We have now calculated the mean nearest-neighbour distance and density for 10 crystals of space group R3m, using CHGNet 0.3.0 in the chgnet package, and the results are collected in the table.

| crystal | mean nearest-neighbour distance (Å) | density (g/cm³) |
|---|---|---|
| Sc2O3 | 2.0728 | 3.652 |
| ScIn3N4 | 2.1607 | 5.861 |
| Si2GeN4 | 1.8656 | 4.820 |
| GaAuTeS | 2.4540 | 6.708 |
| Ga4SbAs3 | 2.5099 | 5.147 |
| ZnCdSe2 | 2.5305 | 5.240 |
| In5As2P2N | 2.4824 | 5.300 |
| ZnAlGaO4 | 1.9461 | 5.018 |
| In4AsP3 | 2.5890 | 4.790 |
| CoPtSeO | 2.0754 | 9.803 |

Across these crystals, the density does not follow the mean nearest-neighbour distance in any obvious direction.

Calculations of this kind don't show whether all of these crystals can be made, and some of them exist only on paper.